### A table of crystals of three elements with their mean nearest-neighbour distance and density of states near the Fermi level

Here are 13 crystals of three elements. For each one the table gives the mean nearest-neighbour distance and density of states near the Fermi level. These are calculated values, from HISS+SOC runs in the unnamed plane-wave code.

| crystal | structure | mean nearest-neighbour distance (Å) | DOS within 0.2 eV of the Fermi level (states/eV per atom) |
|---|---|---|---|
| V6CN2 | P-31m | 1.966 | 0.3 |
| PdIrO2 | R-3m | 1.999 | 0.1 |
| TaCrN | P4/nmm | 2.114 | 0.3 |
| Nb6CN2 | P-31m | 2.151 | 0.3 |
| W3MoN4 | P-6m2 | 2.158 | 0.4 |
| TiV2C | Cmcm | 2.193 | 0.4 |
| NbV2C | Cmcm | 2.225 | 0.3 |
| TaNbN | P4/nmm | 2.229 | 0.4 |
| NiPtSi2 | Pmn2_1 | 2.327 | 0.2 |
| TiNiSi2 | Pmn2_1 | 2.377 | 0.2 |
| HfNiSi2 | Pmn2_1 | 2.422 | 0.2 |
| RhIrW6 | Pm-3 | 2.552 | 0.6 |
| Ta6RhIr | Pm-3 | 2.634 | 0.3 |

Of all the crystals here, Ta6RhIr has the largest mean nearest-neighbour distance: 2.634 Å. At the other end sits V6CN2, with 1.966 Å. These crystals show no clear relation between density of states near the Fermi level and mean nearest-neighbour distance.